What follows is a table of bulk modulus and longitudinal speed of sound for 9 crystals of two elements, computed with SevenNet-0 in SevenNet. Unlike the other columns, the mean atomic mass follows from the formula alone.

```
crystal	structure	mean atomic mass (u)	bulk modulus (GPa)	longitudinal speed of sound (km/s)
TiTa7	P2/m	164	182	3.603
Hf2P	P-62m	129	145	4.250
Ag2Te	P2_1/c	114	49	2.816
ZnTe	P6_422	96	47	3.299
ZrRu	CsCl type	96	184	4.941
InP	zinc blende	73	58	4.668
CuSe	zinc blende	71	72	4.001
MnAl3	Cu3Au type	34	86	5.226
CrB2	P6/mmm	25	294	8.108
```

There is a tendency for bulk modulus and longitudinal speed of sound to rise together: where the bulk modulus is higher, the longitudinal speed of sound is usually higher too. An exception shows up with TiTa7, whose bulk modulus of 182 GPa is higher than that of InP (58 GPa). Its longitudinal speed of sound, 3.603 km/s, is nonetheless lower than the 4.668 km/s of InP.